Below, 10 point defects in crystals that contain gallium are compared by their gap between filled and empty levels and maximum atomic spin moment, each calculated with PBE+D3 as implemented in SIESTA. The crystal structures had been relaxed beforehand with PBEsol.

```
crystal     crystal structure                                      defect  gap between filled and empty levels (eV)  max. spin moment of an atom (μB)
Al2Ga3InN6                 Cm  Al vacancy (site 2 of 2), cell of 35 atoms                                     0.043                               0.7
GaIn7N8                  P3m1  In vacancy (site 1 of 7), cell of 47 atoms                                     0.033                               0.6
GaAlN2                     Cm  Ga vacancy (site 3 of 3), cell of 35 atoms                                     0.175                               0.6
Al2GaInN4                  Pm                In vacancy, cell of 31 atoms                                     0.175                               0.6
GaAl3N4                 P-43m                Al vacancy, cell of 31 atoms                                     0.527                               0.6
InGaZnO4                  R3m                Zn vacancy, cell of 27 atoms                                     0.030                               0.5
AlGaIn2O6                  R3  In vacancy (site 1 of 2), cell of 39 atoms                                     0.000                               0.4
AlGaO3                    R3c                  Ge-doped, cell of 40 atoms                                     0.000                               0.3
Li3Al2GaO6               C2/m  Li vacancy (site 1 of 2), cell of 35 atoms                                     0.000                               0.1
AlGa2InO6                  R3                  Cd-doped, cell of 40 atoms                                     0.000                               0.1
```

Taken as a group, the 5 crystals that contain oxygen show a mean gap between filled and empty levels of 0.006 eV. For the remaining crystals the mean is 0.191 eV. The maximum atomic spin moment and the gap between filled and empty levels tend to rise together, with a larger maximum atomic spin moment generally accompanied by a larger gap between filled and empty levels. Not every crystal follows this pattern. Compare the Al vacancy in Al2Ga3InN6 and the Al vacancy in GaAl3N4, whose maximum atomic spin moment values are 0.7 μB and 0.6 μB, respectively. Although the maximum atomic spin moment of the Al vacancy in Al2Ga3InN6 is larger, its gap between filled and empty levels (0.043 eV) is smaller than that of the Al vacancy in GaAl3N4 (0.527 eV).